**Cadmium-doped crystals that contain oxygen compared by maximum gap near the Fermi level, substitution energy, change in volume per atom and distance to the site's neighbours**

We report maximum gap near the Fermi level, substitution energy, change in volume per atom and distance to the site's neighbours of 13 cadmium-doped crystals that contain oxygen, all computed with PBEsol using the unnamed plane-wave code.

| crystal | crystal structure | defect | max. gap near the Fermi level (eV) | substitution energy (eV) | change in volume (%) | mean distance to neighbours (Å) |
|---|---|---|---|---|---|---|
| Pt2Bi2O7 | Fd-3m | Cd-doped, cell of 44 atoms | 0.7 | -0.158 | -1.35 | 2.4334 |
| In2Si2O7 | Fd-3m | Cd-doped, cell of 44 atoms | 2.0 | 2.373 | 0.45 | 2.1123 |
| YCuO2 | R-3m | Cd-doped, cell of 28 atoms | 1.4 | 1.005 | 0.90 | 2.1841 |
| InCuO2 | C2/m | Cd-doped, +0.75% biaxial strain in the (11-20) plane, cell of 36 atoms | 0.2 | -0.061 | 1.00 | 2.1057 |
| KZn2BBr2O3 | R32 | Cd-doped, cell of 63 atoms | 3.6 | 0.799 | 1.04 | 2.1584 |
| ZnGeO3 | R3c | Cd-doped, cell of 40 atoms | 1.5 | 1.129 | 1.28 | 2.1045 |
| ZnAg2SiO4 | Pc | Cd-doped, cell of 32 atoms | 0.3 | 0.979 | 2.08 | 2.1585 |
| TiAl2O5 | Cmcm | Cd-doped, cell of 48 atoms | 2.6 | 7.562 | 3.17 | 2.1706 |
| Cu2O | Pn-3m | Cd-doped, cell of 24 atoms | 0.3 | 0.389 | 3.22 | 2.2494 |
| ScGaCu2O4 | P-3m1 | Cd-doped, cell of 32 atoms | 1.3 | 2.551 | 3.46 | 2.2335 |
| LaYAl2O6 | R32 | Cd-doped, cell of 40 atoms | 4.4 | 8.172 | 4.21 | 2.1440 |
| Li2O | Pnma | Cd-doped, cell of 48 atoms | 2.9 | 4.616 | 5.98 | 2.3455 |
| SiO2 | P4_12_12 | Cd-doped, cell of 24 atoms | 4.7 | 10.405 | 9.06 | 2.0733 |

Among these crystals, Cd-doped SiO2 shows the largest maximum gap near the Fermi level and Cd-doped InCuO2 the smallest, with 4.7 eV and 0.2 eV. Substitution energy and maximum gap near the Fermi level tend to increase together across the table. An exception is Cd-doped ScGaCu2O4: its substitution energy is higher than that of Cd-doped KZn2BBr2O3 (2.551 eV against 0.799 eV), yet its maximum gap near the Fermi level is smaller (1.3 eV against 3.6 eV). Averaged over the 4 crystals that contain copper, the maximum gap near the Fermi level is 0.8 eV. The remaining crystals average 2.5 eV.

Defect energies are for neutral defects, with atoms exchanged with the pure elements.